The minimum direct gap and effective hole mass given below for 15 crystals of three elements come from calculations with vdW-DF-C09 in SIESTA. We took structures that had already been relaxed with PBEsol. The mean atomic mass is not a result of the calculations but follows directly from the formula.

| crystal | mean atomic mass (u) | minimum direct gap (eV) | hole mass (mₑ) |
|---|---|---|---|
| Si2GeN4 (P2_1/m) | 26.40 | 3.83 | 1.07 |
| AlBiO3 (R3c) | 56.79 | 2.93 | 1.66 |
| ZrSi5N8 (Pm) | 24.55 | 2.68 | 1.15 |
| ZrTi3O8 (Cm) | 30.23 | 2.63 | 2.72 |
| YGaN2 (I-42d) | 46.66 | 2.55 | 1.02 |
| HfSiO4 (P-4m2) | 45.10 | 2.41 | 2.98 |
| Si4SnC5 (P3m1) | 29.11 | 2.39 | 0.57 |
| B2PN (I-42d) | 16.65 | 2.33 | 1.03 |
| ZrTiO4 (Cmmm) | 33.85 | 2.23 | 1.85 |
| AlInP2 (P-4m2) | 50.94 | 1.77 | 0.25 |
| RbLuTe2 (I4/mcm) | 128.91 | 1.66 | 0.97 |
| GaAlP2 (P-4m2) | 39.66 | 1.60 | 0.28 |
| KLuTe2 (I4/mcm) | 117.32 | 1.51 | 0.83 |
| Al5BAs6 (Pmm2) | 49.60 | 0.95 | 0.22 |
| AlBP2 (P-4m2) | 24.93 | 0.65 | 0.32 |

The effective hole mass is largest for HfSiO4 (2.98 mₑ) and smallest for Al5BAs6 (0.22 mₑ). The minimum direct gap and the effective hole mass broadly rise together: a larger minimum direct gap usually comes with a larger effective hole mass. Si2GeN4 and HfSiO4 go against this tendency: with a minimum direct gap of 3.83 eV, Si2GeN4 exceeds HfSiO4 (2.41 eV) in this respect, yet its effective hole mass, 1.07 mₑ, is smaller than that of HfSiO4, 2.98 mₑ. For the 4 crystals that contain oxygen, the mean effective hole mass comes to 2.30 mₑ, and for the rest it comes to 0.70 mₑ. HfSiO4 and Si4SnC5 have nearly the same minimum direct gap (2.41 eV and 2.39 eV), yet their effective hole mass differs clearly, 2.98 mₑ against 0.57 mₑ.